This table holds calculated densities of states near the Fermi level for 18 crystals that contain platinum. The method was PBEsol, and the program SIESTA. Before these calculations, the structures were relaxed with PBE, which is not the method used here. The column for mean atomic mass is obtained from the formula of each crystal and not from the calculations.

| crystal | structure | mean atomic mass (u) | DOS within 0.2 eV of the Fermi level (states/eV per atom) |
|---|---|---|---|
| Zn3GaPt3Sn | Amm2 | 121 | 0.30 |
| PdPtSi2 | Pmc2_1 | 89 | 0.25 |
| Ga2Pt | I4/mcm | 112 | 0.39 |
| Ni3Pt | C2/m | 93 | 1.63 |
| PtBi2 | P31m | 204 | 0.41 |
| PdPtSiGe | Pmn2_1 | 101 | 0.27 |
| Co3Pt2W5 | P4/mmm | 149 | 0.67 |
| NiPdPt2Si4 | Pm | 83 | 0.30 |
| Fe2Co2NiPt | P4/mmm | 81 | 0.91 |
| Al6Co2Pt | P4/mmm | 53 | 0.51 |
| NiPt | P2 | 127 | 1.61 |
| ZnPt6Sn | P4/mmm | 169 | 0.73 |
| NiPtSiGe | Pmc2_1 | 89 | 0.28 |
| Cu3Pt | Cu3Au type | 96 | 0.44 |
| CoPtB2 | Pmn2_1 | 69 | 0.41 |
| AuPt7 | Fm-3m | 195 | 1.50 |
| Zn3Pt3SiSn | Amm2 | 116 | 0.36 |
| PdPtF6 | R-3 | 52 | 1.23 |

Of all entries, Ni3Pt has the highest density of states near the Fermi level (1.63 states/eV per atom) and PdPtSi2 the lowest (0.25 states/eV per atom). A plot of the density of states near the Fermi level against the mean atomic mass for these crystals would show no clear trend. The mean density of states near the Fermi level is 0.29 states/eV per atom among the 5 crystals that contain silicon and 0.83 states/eV per atom among the remainder.